# Crystals of two elements: volume per atom, formation energy and density

The table gives volume per atom, formation energy and density of 14 crystals of two elements. These are calculated values, obtained with PBEsol in VASP.

```
crystal   structure  volume per atom (Å³)  formation energy (eV/atom)  density (g/cm³)
CdN4           C2/m                10.834                        0.47              5.2
Pd2Ir          Cmmm                14.336                        0.13             15.6
CdBi2        I4_122                33.291                        0.10              8.8
SiGe2          P3m1                21.727                        0.01              4.4
V4Au5        I4/mmm                15.328                        0.01             14.3
Si9Ge           R3m                20.299                        0.01              2.7
AgPt      NiAs type                15.622                       -0.04             16.1
V3Cr          Fm-3m                12.405                       -0.04              6.9
InNi3        I4/mmm                12.479                       -0.08              9.7
Al2Mo     CdI2 type                14.864                       -0.14              5.6
IrSn         P6/mmm                19.613                       -0.18             13.2
Mg3Pd    Cu3Au type                17.971                       -0.34              4.1
Al3Ni          Pnma                14.364                       -0.42              4.0
TcO2       P4_2/mnm                10.371                       -1.57              6.9
```

The density ranges from 2.7 g/cm³ for Si9Ge to 16.1 g/cm³ for AgPt. In this table the density and the formation energy show no clear relation.